### Computed defect formation energy and maximum shift of a host atom for chromium vacancies

This table brings together 18 chromium vacancies and their defect formation energy and maximum shift of a host atom. The numbers come from PET-OMat-S calculations run in UPET 0.3.1.

| crystal | crystal structure | defect | defect formation energy (eV) | max. shift of a host atom (Å) |
|---|---|---|---|---|
| CrSi2 | I4/mmm | Cr vacancy, cell of 26 atoms | 3.3 | 0.018 |
| CrAlMoC | P6_3mc | Cr vacancy, cell of 31 atoms | 1.5 | 0.059 |
| Cr | bcc | Cr vacancy, cell of 31 atoms | 2.9 | 0.026 |
| TaCr2 | P6_3/mmc | Cr vacancy (site 1 of 2), cell of 35 atoms | 2.6 | 0.094 |
| NaCrS2 | R-3m | Cr vacancy, cell of 27 atoms | 3.8 | 0.198 |
| Cr2HgS4 | spinel | Cr vacancy, cell of 27 atoms | 3.8 | 0.196 |
| HfNbCrN3 | P3m1 | Cr vacancy, cell of 23 atoms | -0.1 | 0.116 |
| Cr2CdSe4 | spinel | Cr vacancy, cell of 27 atoms | 2.8 | 0.121 |
| Nb2CrB2 | P4/mbm | Cr vacancy, cell of 29 atoms | 2.0 | 0.091 |
| TiCrS4 | Cmmm | Cr vacancy, cell of 23 atoms | 3.8 | 0.179 |
| CrMoC2 | P-3m1 | Cr vacancy, cell of 35 atoms | 4.3 | 0.084 |
| NbCrN | P4/nmm | Cr vacancy, cell of 23 atoms | 2.3 | 0.039 |
| TiCrC2 | R-3m | Cr vacancy, cell of 27 atoms | 4.4 | 0.077 |
| MnCrB2 | Amm2 | Cr vacancy, cell of 23 atoms | 2.6 | 0.049 |
| CrB2 | P6/mmm | Cr vacancy, cell of 23 atoms | -0.1 | 0.049 |
| NaCrSe2 | R-3m | Cr vacancy, cell of 27 atoms | 2.9 | 0.175 |
| CrMoN2 | Pmm2 | Cr vacancy, cell of 31 atoms | 0.7 | 0.079 |
| Ti3CrN4 | P4/mmm | Cr vacancy, cell of 31 atoms | 0.1 | 0.084 |

No crystal here goes above the maximum shift of a host atom of the Cr vacancy in NaCrS2, which is 0.198 Å, or below that of the Cr vacancy in CrSi2, which is 0.018 Å. We looked for a connection between the defect formation energy and the maximum shift of a host atom in these data, but there is no clear one. The defects are neutral, and their energies are given for atoms exchanged with the pure elements.